## Computed maximum zone-centre phonon frequency without LO shift, shear modulus and Poisson's ratio of crystals that contain niobium

The table lists maximum zone-centre phonon frequency without LO shift, shear modulus and Poisson's ratio for 13 crystals that contain niobium, calculated at the PET-OMat-S level with UPET 0.3.1.

| crystal | structure | max. phonon at Γ, no LO shift (cm⁻¹) | shear modulus (GPa) | Poisson's ratio |
|---|---|---|---|---|
| TaNbO4 | I4_1md | 715 | 103.8 | 0.3084 |
| Nb5C6 | P6_3/mcm | 678 | 124.0 | 0.2758 |
| RbNbN2 | R-3m | 618 | 77.0 | 0.2325 |
| ZrNbSiC | R3m | 593 | 37.6 | 0.3885 |
| Ti3NbN4 | Pm-3m | 553 | 146.9 | 0.2694 |
| TaNb2P3 | P2/m | 419 | 66.1 | 0.3215 |
| TaNbMoP3 | P3m1 | 412 | 124.3 | 0.2370 |
| NbSi2 | I4/mmm | 326 | 101.2 | 0.2362 |
| NbCo2Ni | Pmm2 | 255 | 83.5 | 0.2979 |
| TaNb3Sb2As2 | Pmm2 | 246 | 70.2 | 0.2893 |
| TaNbMo2 | Cmmm | 224 | 59.1 | 0.3741 |
| Nb8Ru | I4/mmm | 217 | 37.6 | 0.4057 |
| TaNbW2 | Cmm2 | 202 | 71.0 | 0.3595 |

Similar shear modulus (70.2 GPa for TaNb3Sb2As2, 71.0 GPa for TaNbW2) does not imply similar Poisson's ratio here: 0.2893 against 0.3595. A higher shear modulus tends to go with a lower Poisson's ratio. Counter to this, the Poisson's ratio of Nb5C6 (0.2758) is higher than that of RbNbN2 (0.2325), although Nb5C6 has the higher shear modulus (124.0 GPa against 77.0 GPa). TaNbO4 likewise departs from the trend relative to TaNb3Sb2As2, combining a higher shear modulus (103.8 GPa vs. 70.2 GPa) with a higher Poisson's ratio (0.3084 vs. 0.2893). Some of these crystals exist only on paper, and calculations of this kind do not show whether all can be made.